## Results for crystals of two elements: shear modulus and elastic constant C44

Below are 13 crystals of two elements with their shear modulus and elastic constant C44. All values come from MACE-MPA-0 calculations run in MACE 0.3.16.

<table>
<tr><th>crystal</th><th>structure</th><th>shear modulus (GPa)</th><th>C44 (GPa)</th></tr>
<tr><td>CrB2</td><td>P6_3/mmc</td><td>215.12</td><td>205.7</td></tr>
<tr><td>Ni7Cu</td><td>Fm-3m</td><td>89.13</td><td>128.8</td></tr>
<tr><td>Si3N4</td><td>P6_3/m</td><td>127.04</td><td>110.6</td></tr>
<tr><td>AlCo3</td><td>Cu3Au type</td><td>51.72</td><td>104.7</td></tr>
<tr><td>NiW3</td><td>Cu3Au type</td><td>74.50</td><td>101.0</td></tr>
<tr><td>PtP2</td><td>Pa-3</td><td>106.93</td><td>82.2</td></tr>
<tr><td>TiCu</td><td>P4/mmm</td><td>33.37</td><td>74.2</td></tr>
<tr><td>Ti3Al</td><td>Fm-3m</td><td>35.09</td><td>73.0</td></tr>
<tr><td>SiGe</td><td>I-4m2</td><td>45.38</td><td>57.9</td></tr>
<tr><td>TaHg3</td><td>Cu3Au type</td><td>38.38</td><td>56.3</td></tr>
<tr><td>InAs</td><td>zinc blende</td><td>20.48</td><td>30.3</td></tr>
<tr><td>AlAs</td><td>wurtzite</td><td>34.47</td><td>29.1</td></tr>
<tr><td>ZrS2</td><td>fluorite</td><td>10.55</td><td>1.3</td></tr>
</table>

Crystals with a higher shear modulus mostly have a higher elastic constant C44 as well. The tendency does not hold for TaHg3 and TiCu. With a shear modulus of 38.38 GPa against 33.37 GPa, TaHg3 still has an elastic constant C44 of 56.3 GPa, which is lower than the 74.2 GPa of TiCu. At the two ends of the shear modulus range are CrB2, with 215.12 GPa, and ZrS2, with 10.55 GPa.